Below are calculated values for 17 crystals of three elements. The table gives the elastic constant C44, Young's modulus and density, computed with PET-OMat-S in UPET 0.3.1.

\begin{tabular}{lrrrr}
\hline
crystal & structure & C44 (GPa) & Young's modulus (GPa) & density (g/cm³) \\
\hline
Y2Sc2Si3 & P-6m2 & 23.4 & 60 & 3.276 \\
Si6GeC7 & R3m & 151.9 & 412 & 3.599 \\
Ti2SiGe & P-6m2 & 100.4 & 99 & 4.637 \\
Al2GaN3 & I4/mmm & 241.7 & 417 & 5.178 \\
CdHgS2 & P3m1 & 14.3 & 44 & 5.888 \\
Ni3Bi3S8 & R-3m & 21.9 & 59 & 5.942 \\
MoTeS & F-43m & 25.2 & 53 & 6.241 \\
La6AlSb & P4/mmm & 28.4 & 55 & 6.537 \\
TiGa2Ag & I-4m2 & 24.6 & 56 & 7.311 \\
HfZnO3 & R-3 & 17.6 & 82 & 8.166 \\
Mn3Ni3Sn2 & P4mm & 82.9 & 149 & 8.683 \\
MnNi5Pd6 & P4/mmm & 104.8 & 194 & 10.380 \\
Zn2CoAu & P4/mmm & 68.0 & 110 & 11.477 \\
Hf3Fe8W & P3m1 & 62.0 & 171 & 12.020 \\
TaRhRu2 & P4/mmm & 168.8 & 307 & 13.662 \\
W4MoN5 & P-6m2 & 87.9 & 357 & 14.493 \\
TaWN & R-3m & 74.3 & 195 & 16.345 \\
\hline
\end{tabular}

Crystals with a higher elastic constant C44 mostly have a higher Young's modulus as well. MoTeS and HfZnO3 go against this. MoTeS has a higher elastic constant C44 (25.2 GPa against 17.6 GPa), yet its Young's modulus is lower (53 GPa against 82 GPa). The 3 crystals that contain nitrogen have a mean elastic constant C44 of 134.6 GPa. The others have a mean of 63.9 GPa.